We report the change in volume per atom, substitution energy and distance to the site's neighbours of 10 mercury-doped crystals, calculated at the r2SCAN level with the unnamed plane-wave code.

```
crystal,crystal structure,defect,change in volume (%),substitution energy (eV),mean distance to neighbours (Å)
Th3In5,Cmcm,"Hg-doped, cell of 32 atoms",-0.235,0.2,3.2640
ScGaInSb3,I4mm,"Hg-doped, cell of 30 atoms",-0.330,0.6,3.0405
InAs,rock salt,"Hg-doped, cell of 32 atoms",0.541,0.8,2.8857
In2Pt,antifluorite,"Hg-doped, cell of 24 atoms",0.102,0.8,2.8238
ZnAg2SiS4,Pc,"Hg-doped, cell of 32 atoms",1.815,1.6,2.5429
TiZnO3,R-3,"Hg-doped, cell of 40 atoms",2.366,3.3,2.3190
ScAl2In3N6,P31m,"Hg-doped, cell of 36 atoms",0.420,3.8,2.2482
ScGaCu2O4,P-3m1,"Hg-doped, cell of 32 atoms",4.553,4.8,2.2825
GaInO3,P6_3/mmc,"Hg-doped, cell of 40 atoms",0.795,5.2,2.2800
ZrHfAl4C5,R3m,"Hg-doped, cell of 33 atoms",2.695,5.8,2.2577
```

With 4.553 %, the change in volume per atom of Hg-doped ScGaCu2O4 is the largest in the set. At the other end, Hg-doped ScGaInSb3 has -0.330 %. Crystals with a higher substitution energy tend to have a larger change in volume per atom as well. This does not hold for Hg-doped ScAl2In3N6 and Hg-doped ZnAg2SiS4: Hg-doped ScAl2In3N6 has the higher substitution energy (3.8 eV against 1.6 eV), but its change in volume per atom is smaller (0.420 % against 1.815 %). The trend is also broken by Hg-doped GaInO3, whose substitution energy (5.2 eV) is higher than that of Hg-doped TiZnO3 (3.3 eV) but whose change in volume per atom (0.795 %) is smaller than the 2.366 % found for Hg-doped TiZnO3.